Crystals of the CsCl type and their calculated density and volume per atom

The following values are calculated, not measured: density and volume per atom for 15 crystals of the CsCl type, obtained with r2SCAN in the unnamed code. For clarity, the mean atomic mass is derived from the formula and is not a calculated result.

```json
[
  {"crystal": "TiCo", "density (g/cm³)": 6.7, "volume per atom (Å³)": 13.33, "mean atomic mass (u)": 53},
  {"crystal": "SbP", "density (g/cm³)": 6.2, "volume per atom (Å³)": 20.46, "mean atomic mass (u)": 76},
  {"crystal": "InPd", "density (g/cm³)": 10.5, "volume per atom (Å³)": 17.43, "mean atomic mass (u)": 111},
  {"crystal": "YbOs", "density (g/cm³)": 16.4, "volume per atom (Å³)": 18.43, "mean atomic mass (u)": 182},
  {"crystal": "CO", "density (g/cm³)": 3.0, "volume per atom (Å³)": 7.74, "mean atomic mass (u)": 14},
  {"crystal": "AlCu", "density (g/cm³)": 5.8, "volume per atom (Å³)": 12.94, "mean atomic mass (u)": 45},
  {"crystal": "NiO", "density (g/cm³)": 7.2, "volume per atom (Å³)": 8.66, "mean atomic mass (u)": 37},
  {"crystal": "TiSb", "density (g/cm³)": 7.1, "volume per atom (Å³)": 19.74, "mean atomic mass (u)": 85},
  {"crystal": "WSe", "density (g/cm³)": 12.4, "volume per atom (Å³)": 17.66, "mean atomic mass (u)": 131},
  {"crystal": "RuSi", "density (g/cm³)": 8.7, "volume per atom (Å³)": 12.36, "mean atomic mass (u)": 65},
  {"crystal": "GdN", "density (g/cm³)": 10.3, "volume per atom (Å³)": 13.76, "mean atomic mass (u)": 86},
  {"crystal": "MnHg", "density (g/cm³)": 11.5, "volume per atom (Å³)": 18.46, "mean atomic mass (u)": 128},
  {"crystal": "CsBr", "density (g/cm³)": 4.4, "volume per atom (Å³)": 40.38, "mean atomic mass (u)": 106},
  {"crystal": "GeBr", "density (g/cm³)": 5.4, "volume per atom (Å³)": 23.43, "mean atomic mass (u)": 76},
  {"crystal": "CsH", "density (g/cm³)": 4.0, "volume per atom (Å³)": 27.73, "mean atomic mass (u)": 67}
]
```

The density and the mean atomic mass broadly rise together. Crystals with a higher density mostly also have a higher mean atomic mass. One departure from the trend: NiO has a higher density than CsBr (7.2 g/cm³ versus 4.4 g/cm³), while its mean atomic mass is lower (37 u versus 106 u). The comparison is explained by the volumes per atom. Those of CsBr and NiO are 40.38 Å³ and 8.66 Å³, respectively, so the greater room taken by the atoms of CsBr gives it the lower density even though they are heavier, density being mass per atom over volume per atom. Of the crystals listed, YbOs has the highest density, at 16.4 g/cm³, while CO has the lowest, at 3.0 g/cm³.